**Formation energy and lattice parameter c of crystals of space group I-42d that contain tellurium**

The formation energy and lattice parameter c listed here for 6 crystals of space group I-42d that contain tellurium are calculated values (PET-MAD-S 1.6, UPET).

| crystal | formation energy (eV/atom) | c (Å) |
|---|---|---|
| GaAgTe2 | −0.354 | 12.133 |
| KGaTe2 | −0.836 | 9.360 |
| LiGaTe2 | −0.763 | 11.839 |
| NaGaTe2 | −0.737 | 10.573 |
| TlCuTe2 | −0.195 | 12.617 |
| GaCuTe2 | −0.359 | 12.027 |

Of all entries, TlCuTe2 reaches the largest lattice parameter c, 12.617 Å, while KGaTe2 has the smallest lattice parameter c, 9.360 Å. On the whole, the formation energy is higher for crystals whose lattice parameter c is larger. The tendency fails for LiGaTe2 compared with NaGaTe2. Its lattice parameter c is larger (11.839 Å against 10.573 Å), but its formation energy is lower (−0.763 eV/atom against −0.737 eV/atom). The lattice parameter c decreases at each step down the group: LiGaTe2 11.839 Å, NaGaTe2 10.573 Å, KGaTe2 9.360 Å.